Results: distance to the site's neighbours and change in volume per atom of point defects in crystals that contain nitrogen

For 11 point defects in crystals that contain nitrogen, the distance to the site's neighbours and change in volume per atom were computed with PBE+D3(BJ) using GPAW, and the results are collected in the following table.

```
crystal     crystal structure                                         defect  mean distance to neighbours (Å)  change in volume (%)
SrSnNCl                   R3m                                         25% Tl                           2.8889                -1.857
Ta2PdBr3N3                 Cm                     Te-doped, cell of 27 atoms                           2.8439                 0.380
ZrTiI2N2                 Pmm2                     Se-doped, cell of 24 atoms                           2.7222                -1.314
TiIN                     Pmmn                     Cl-doped, cell of 24 atoms                           2.4877                -1.378
TiBrN                    Pmmn                                          25% S                           2.4466                -2.425
GaInAsN                  Pmm2  25% Si, −2% biaxial strain in the (100) plane                           2.4229                -2.576
GaAlN2                   P3m1                                         25% Sn                           2.1853                 4.402
AlN                  wurtzite                                          25% C                           2.0003                 4.185
Al2B2AsPN2              P-6m2                     Se-doped, cell of 32 atoms                           1.9332                -0.571
SiGe5N8                    Pm                                         20% Al                           1.8624                 0.496
AlBPN                   P-6m2                                         25% Si                           1.7531                -7.737
```

The changes in volume per atom and distances to the site's neighbours in the table show no consistent connection.